# Yttrium vacancies and their outward shift of the neighbours and maximum shift of a host atom

The outward shift of the neighbours and maximum shift of a host atom given below for 9 yttrium vacancies were obtained from PBEsol calculations performed with VASP 6.6.1.

```
crystal	crystal structure	defect	mean outward shift of neighbours (Å)	max. shift of a host atom (Å)
YTeF	R-3m	Y vacancy (next to 6 Te), cell of 23 atoms	-0.13	0.1
YSe	rock salt	Y vacancy, cell of 31 atoms	-0.06	0.1
YIr2	cubic Laves	Y vacancy, cell of 23 atoms	-0.04	0.3
YMg2	P6_3/mmc	Y vacancy, cell of 35 atoms	0.02	0.1
CeY2H9	P-3m1	Y vacancy, cell of 35 atoms	0.09	0.3
Y2O3	P6/mmm	Y vacancy, cell of 29 atoms	0.14	0.3
YNbO4	P2/c	Y vacancy, cell of 23 atoms	0.17	0.3
La4Y2O9	C2/m	Y vacancy, cell of 29 atoms	0.36	0.8
Y3SiF5	P-62m	Y vacancy, cell of 26 atoms	0.90	1.8
```

The values of outward shift of the neighbours span the interval between −0.13 Å, for the Y vacancy in YTeF, and 0.90 Å, for the Y vacancy in Y3SiF5. The outward shift of the neighbours and the maximum shift of a host atom are positively correlated in this set, in that a larger outward shift of the neighbours usually goes together with a larger maximum shift of a host atom. A comparison of the Y vacancy in YMg2 and the Y vacancy in YIr2 runs against this tendency. The Y vacancy in YMg2 has the larger outward shift of the neighbours of the two (0.02 Å against −0.04 Å), while its maximum shift of a host atom (0.1 Å) is smaller than that of the Y vacancy in YIr2 (0.3 Å).